**Computed maximum atomic spin moments for crystals that contain oxygen**

The table lists the maximum atomic spin moments of 13 crystals that contain oxygen, calculated with HSE06 in VASP. The crystal structures had been relaxed beforehand with LDA. The mean atomic mass column follows from the formulas and is not an outcome of the calculations.

```
crystal,max. spin moment of an atom (μB),mean atomic mass (u)
LaGdO3 (P3m1),6.8,68.83
Gd2SO2 (P-3m1),6.8,75.71
GdScO3 (P3m1),6.8,50.04
Mn2P2O7 (P2_1/c),4.6,25.80
Mn2P2O7 (C2/m),4.6,25.80
HfTiMn2O6 (R3),4.5,43.22
Ba2TaFeO6 (P4/mmm),4.2,60.74
Li2MnO3 (C2/m),2.9,19.47
TiMnPb2O6 (P4/mmm),2.9,61.32
LaNdO3 (P3m1),2.8,66.23
Sr2TiMnO6 (P4/mmm),2.8,37.40
NiO (zinc blende),1.6,37.35
Hf2TiNbO8 (Cmm2),0.7,52.15
```

Averaged over the 3 crystals that contain gadolinium, the maximum atomic spin moment is 6.8 μB. For the remaining crystals the mean is 3.2 μB. For these crystals, maximum atomic spin moment and mean atomic mass vary largely independently of one another.